Using SIESTA 5.4.2 at the vdW-DF2 level, we calculated the band gap, ionisation energy and electron affinity of 6 sheets that contain sulfur. The results are tabulated below. The crystal structures were relaxed beforehand with PBE+D3(BJ).

```
crystal          form  band gap (eV)  ionisation energy (eV)  electron affinity (eV)
ZrHfS4       2 layers           1.07                    6.58                   5.519
MoSeS        2 layers           1.10                    5.38                   4.277
HfS3         2 layers           1.15                    6.22                   5.063
In3Se2S  single layer           1.71                    6.22                   4.519
Ga2SeS       2 layers           1.79                    5.84                   4.050
W4MoS10  single layer           1.88                    6.12                   4.237
```

Of the crystals listed, W4MoS10 has the largest band gap (1.88 eV) and ZrHfS4 the smallest (1.07 eV). There is a broad tendency for a larger band gap to go with a smaller electron affinity. For HfS3 and MoSeS the pattern is reversed: HfS3 has the larger band gap (1.15 eV vs 1.10 eV) but the larger electron affinity (5.063 eV vs 4.277 eV).